**Computed maximum shift of a host atom, outward shift of the neighbours and defect formation energy for point defects in crystals that contain indium**

The following table contains the maximum shift of a host atom, outward shift of the neighbours and defect formation energy of 13 point defects in crystals that contain indium. These values were obtained by calculation with PBE, run in the unnamed code.

| crystal | crystal structure | defect | max. shift of a host atom (Å) | mean outward shift of neighbours (Å) | defect formation energy (eV) |
|---|---|---|---|---|---|
| In6Sb2As3P | P3m1 | As-on-In antisite (site 1 of 6), cell of 36 atoms | 0.16 | -0.08 | 0.332 |
| GaInS3 | R3c | Ga vacancy, cell of 29 atoms | 0.20 | 0.05 | 4.486 |
| Y2Sc2InN5 | C2/m | N vacancy (next to 1 In, 3 Sc and 2 Y), cell of 29 atoms | 0.23 | 0.06 | 2.714 |
| AlInAs2 | Ima2 | Al-on-In antisite (site 1 of 2), cell of 32 atoms | 0.14 | -0.13 | -0.469 |
| Al3In2As5 | C2 | In-on-As antisite (site 3 of 3), cell of 40 atoms | 0.24 | 0.16 | 3.157 |
| AlInBiAs | Pm | In-on-Al antisite (site 1 of 2), cell of 32 atoms | 0.16 | 0.15 | 0.134 |
| In8TeSeS6 | Cm | In vacancy (site 3 of 6), cell of 31 atoms | 0.72 | 0.22 | 3.107 |
| GaInCu2O4 | P-6m2 | Ga-on-Cu antisite (site 1 of 3), cell of 48 atoms | 0.09 | 0.02 | -0.133 |
| Ga4In2SeS5 | – | Ga vacancy (site 3 of 4), sheet, cell of 35 atoms | 1.17 | -0.67 | 2.784 |
| In5As4N | R3m | As vacancy (site 4 of 4), cell of 29 atoms | 0.42 | -0.20 | 1.906 |
| ScInN2 | P4/mmm | N vacancy (next to 2 In and 4 Sc), cell of 31 atoms | 0.19 | 0.04 | 2.160 |
| GaIn2SbAs2 | P3m1 | Ga-on-Sb antisite (next to 3 Ga and 1 In), cell of 36 atoms | 0.23 | -0.17 | 1.065 |
| Ta6In5 | P6_3/mmc | In vacancy (next to 2 In and 6 Ta), cell of 43 atoms | 0.16 | -0.04 | 2.174 |

No crystal in the table exceeded the Ga vacancy in GaInS3 in defect formation energy (4.486 eV), and none fell below the Al-on-In antisite in AlInAs2 (-0.469 eV). The table showed a tendency for the defect formation energy to be higher in crystals where the maximum shift of a host atom was larger.

One exception was the As vacancy in In5As4N, whose maximum shift of a host atom of 0.42 Å was larger than the 0.20 Å of the Ga vacancy in GaInS3, while its defect formation energy, 1.906 eV, was lower than that of the Ga vacancy in GaInS3, 4.486 eV. Averaged over the 3 crystals that contain sulfur, the defect formation energy was 3.459 eV, and over the remaining ones 1.304 eV. Defect energies were computed for neutral defects, with atoms exchanged against the pure elements.